Memo on distance to the site's neighbours and change in volume per atom of point defects in crystals that contain aluminium

Below are the distance to the site's neighbours and change in volume per atom for 19 point defects in crystals that contain aluminium. All values come from PBEsol calculations that I ran in the unnamed code.

```
crystal     crystal structure                                             defect  mean distance to neighbours (Å)  change in volume (%)
Al4CuAu                  Cmme                                           3.12% Cd                            2.997                  0.69
Ti2AlC               P6_3/mmc                                           12.5% Sn                            2.973                  0.78
AlInSbAs                 P3m1                         Sn-doped, cell of 36 atoms                            2.734                  0.55
Al3Cu2Ru                 Pmma                         Fe-doped, cell of 24 atoms                            2.708                 −0.51
Al2InSbAs2               P3m1                                             25% Se                            2.664                 −1.38
TiAlCu2               Heusler                         Ag-doped, cell of 32 atoms                            2.662                  1.45
Al2CuAsSe2              I-4m2                         Sb-doped, cell of 30 atoms                            2.562                  1.72
AlAs              zinc blende                         Nb-doped, cell of 54 atoms                            2.522                  0.56
Al4SbAs3                P-42m  12.5% Si, +1.5% biaxial strain in the (001) plane                            2.504                 −0.62
AlAgTe2                 I-42d                          S-doped, cell of 32 atoms                            2.428                 −2.28
AlSiP3                   Pnma                         As-doped, cell of 40 atoms                            2.356                  0.49
Al4CO4                 Cmc2_1                                           12.5% Pb                            2.300                  5.48
AlGa3In2N6               P3m1                                           4.17% Ge                            2.280                  3.45
AlIn5As2N4                 Cm                         Sn-doped, cell of 36 atoms                            2.253                  0.33
Ti6AlSiC4               P-6m2                          O-doped, cell of 48 atoms                            2.132                 −0.48
Al2CoO4                spinel                         Ag-doped, cell of 56 atoms                            2.130                  1.34
TiAl2W3C2                P3m1                         Mo-doped, cell of 32 atoms                            2.123                  0.01
V3Al2WC2                 P3m1                         Mo-doped, cell of 32 atoms                            2.082                  0.74
AlHO2                    Pa-3                          F-doped, cell of 32 atoms                            1.502                  5.68
```

There is no consistent pattern linking distance to the site's neighbours to change in volume per atom among these entries. Mean change in volume per atom: 4.17 % for the 3 crystals that contain oxygen, 0.34 % for the others. I find the largest change in volume per atom for F-doped AlHO2, 5.68 %, and the smallest change in volume per atom for S-doped AlAgTe2, −2.28 %.